## Calculated density and mean nearest-neighbour distance across crystals that contain aluminium

Calculations with MACE-MPA-0 in MACE supply the density and mean nearest-neighbour distance of 9 crystals that contain aluminium, which the following table sets side by side. The formula alone fixes the mean atomic mass, so this column is not a computed result.

| crystal | structure | mean atomic mass (u) | density (g/cm³) | mean nearest-neighbour distance (Å) |
|---|---|---|---|---|
| AlIn2N3 | C2/c | 50 | 7.2 | 2.16 |
| LuAlN2 | P4/mmm | 57 | 8.4 | 2.24 |
| ScAl4InN6 | P3m1 | 29 | 4.0 | 1.94 |
| Al7Ga | Cmmm | 32 | 3.2 | 2.85 |
| Al4Ni3Ag | Cmmm | 49 | 6.2 | 2.54 |
| Al8C3N4 | R-3m | 21 | 3.0 | 1.90 |
| Al3GaO6 | Pm | 25 | 4.2 | 1.89 |
| Al2GaTl | P2/m | 82 | 6.4 | 3.07 |
| Al4CoCu | C2/m | 38 | 4.7 | 2.58 |

Crystals with a higher density mostly have a higher mean atomic mass as well. The trend does not hold for Al3GaO6 and Al7Ga. The density of Al3GaO6 (4.2 g/cm³) exceeds that of Al7Ga (3.2 g/cm³), while the mean atomic mass of Al3GaO6 (25 u) is lower than the 32 u of Al7Ga. The heavier atoms of Al7Ga would by themselves raise its density, but they take up more room: 16.61 Å³ per atom against 9.69 Å³ in Al3GaO6. Since density is mean atomic mass over volume per atom, the larger volume makes Al7Ga the less dense of the two. The highest density belongs to LuAlN2 (8.4 g/cm³) and the lowest to Al8C3N4 (3.0 g/cm³).